The table lists formation energy and band gap for 15 crystals of space group Pm that contain sulfur, calculated at the PBEsol level with VASP 6.6.1.

| crystal | formation energy (eV/atom) | band gap (eV) |
|---|---|---|
| Mg4Ga2Ag2Se7S | -0.8281 | 1.472 |
| ZnCd2HgSe3S | -0.4994 | 0.190 |
| Al2GaInSeS5 | -0.7585 | 0.826 |
| ZnHgS2O8 | -1.2943 | 2.172 |
| Mn4S5O3 | -0.8955 | 0.000 |
| Ag6WGeS8 | -0.2359 | 0.749 |
| Cd4Se3S | -0.5701 | 0.600 |
| Hg4Te2SeS | -0.1520 | 0.000 |
| Mg6Te3Se2S | -1.0286 | 1.853 |
| Na2H2SO | -0.9998 | 2.905 |
| In4TeSeS2 | -0.4216 | 0.470 |
| MgHg5Se3S3 | -0.3557 | 0.000 |
| Zn6Be2TeSeS6 | -0.7067 | 0.934 |
| Pt2Sn2Te2Se3S3 | -0.3615 | 0.000 |
| Mg3Zn3Hg4Te6S4 | -0.4403 | 0.000 |

Hg4Te2SeS has the highest formation energy in the table (-0.1520 eV/atom), and ZnHgS2O8 has the lowest formation energy (-1.2943 eV/atom). A higher formation energy generally goes with a smaller band gap across these crystals. The tendency does not hold for Ag6WGeS8 and Mn4S5O3. With a higher formation energy (-0.2359 eV/atom against -0.8955 eV/atom), Ag6WGeS8 still has a larger band gap (0.749 eV against 0.000 eV). The mean formation energy is -1.0632 eV/atom for the 3 crystals that contain oxygen and -0.5299 eV/atom for all others.